The table lists band gap, ionisation energy, electron affinity and mean nearest-neighbour distance for 10 films with (11-20) faces, calculated with r2SCAN in VASP.

| crystal | crystal structure | film | band gap (eV) | ionisation energy (eV) | electron affinity (eV) | mean nearest-neighbour distance (Å) |
|---|---|---|---|---|---|---|
| InAlN2(11-20) | R3m | 9.9 Å | 1.22 | 5.300 | 4.1 | 1.915 |
| InAs(11-20) | wurtzite | 8.6 Å | 1.39 | 5.337 | 3.9 | 2.616 |
| Al2InBP4(11-20) | P3m1 | 7.5 Å | 1.60 | 5.453 | 3.9 | 2.205 |
| GaInAsN(11-20) | R3m | 3.6 Å | 1.68 | 5.456 | 3.8 | 2.085 |
| KAsF6(11-20) | R-3 | 11.1 Å | 6.34 | 10.086 | 3.7 | 1.876 |
| Sn2TeSe(11-20) | R-3m | 4.3 Å | 1.25 | 4.888 | 3.6 | 2.804 |
| AlBPN(11-20) | P3m1 | 9.5 Å | 1.93 | 5.175 | 3.2 | 1.717 |
| Pb2TeS(11-20) | R-3m | 4.4 Å | 1.77 | 4.954 | 3.2 | 2.795 |
| K4HgP2(11-20) | R-3m | 11.2 Å | 0.90 | 2.708 | 1.8 | 2.851 |
| CaCN2(11-20) | R-3m | 7.4 Å | 3.43 | 4.718 | 1.3 | 1.514 |

Ionisation energy ranges from 2.708 eV for K4HgP2(11-20) to 10.086 eV for KAsF6(11-20). Where the electron affinity is larger, the ionisation energy is usually higher too.

Compare InAlN2(11-20) and KAsF6(11-20): the electron affinity is larger for InAlN2(11-20) (4.1 eV, against 3.7 eV), but the ionisation energy is lower (5.300 eV, against 10.086 eV). Averaged over the 3 crystals that contain arsenic, the ionisation energy is 6.960 eV. The remaining crystals average 4.742 eV.